This table reports calculated mean nearest-neighbour distance, density and formation energy for 10 crystals that contain hafnium. The calculations were made with MACE-MPA-0 in MACE.

| crystal | structure | mean nearest-neighbour distance (Å) | density (g/cm³) | formation energy (eV/atom) |
|---|---|---|---|---|
| Zr2HfWS8 | C2/m | 2.49 | 5.046 | -1.2541 |
| KHf2BiS6 | P4/mmm | 2.67 | 5.382 | -1.0257 |
| ZrHfS4 | Pc | 2.57 | 5.446 | -1.4434 |
| SrHfTi2O6 | R32 | 2.04 | 6.467 | -3.0811 |
| HfTi4CN4 | R3m | 2.15 | 7.165 | -1.6188 |
| La4Hf3TiO14 | R-3m | 2.13 | 7.341 | -3.6936 |
| ZrHf2GeO8 | I-42m | 1.95 | 8.066 | -3.1915 |
| Zr2HfCN2 | Immm | 2.28 | 9.049 | -1.5532 |
| Hf2VCN2 | I4mm | 2.16 | 11.145 | -1.2720 |
| HfTa2SiC2 | P3m1 | 2.30 | 12.225 | -0.6066 |

A larger mean nearest-neighbour distance usually goes together with a higher formation energy in this table. The tendency does not hold for ZrHfS4 and HfTa2SiC2. The mean nearest-neighbour distance is 2.57 Å for ZrHfS4 and 2.30 Å for HfTa2SiC2, so it is larger for ZrHfS4, whereas the formation energy of ZrHfS4 (-1.4434 eV/atom) is lower than that of HfTa2SiC2 (-0.6066 eV/atom). KHf2BiS6 has the largest mean nearest-neighbour distance in the table, at 2.67 Å, while ZrHf2GeO8 has the smallest, at 1.95 Å. HfTi4CN4 and La4Hf3TiO14 are almost alike in mean nearest-neighbour distance, at 2.15 Å and 2.13 Å, while their formation energy differs clearly, being -1.6188 eV/atom for HfTi4CN4 and -3.6936 eV/atom for La4Hf3TiO14.